## Computed ionisation energy and electron affinity for films with (10-10) faces

The table below lists ionisation energy and electron affinity for 6 films with (10-10) faces, calculated with PBE+rVV10L in VASP. Structures were not relaxed at this level but taken from a PBEsol relaxation.

| crystal | crystal structure | film | ionisation energy (eV) | electron affinity (eV) |
|---|---|---|---|---|
| InP(10-10) | wurtzite | 14.4 Å | 5.1 | 4.184 |
| Mg2ZnO3(10-10) | P-3m1 | 7.8 Å | 4.1 | 4.075 |
| ScGa2InO6(10-10) | P-3m1 | 8.6 Å | 6.4 | 4.496 |
| SiC(10-10) | NiAs type | 4.9 Å | 5.8 | 5.769 |
| ZnS(10-10) | P6_3mc | 10.9 Å | 5.1 | 4.101 |
| ZnO(10-10) | wurtzite | 5.6 Å | 5.8 | 4.554 |

Crystals with a higher ionisation energy tend to have a larger electron affinity as well, though not without exceptions. ScGa2InO6(10-10) and SiC(10-10) do not fit the tendency. The ionisation energy of ScGa2InO6(10-10) is higher (6.4 eV against 5.8 eV), while its electron affinity is smaller (4.496 eV against 5.769 eV).

The highest ionisation energy in the table belongs to ScGa2InO6(10-10) (6.4 eV), the lowest to Mg2ZnO3(10-10) (4.1 eV). Mean ionisation energy: 5.0 eV for the 3 crystals that contain zinc, 5.8 eV for the remaining ones.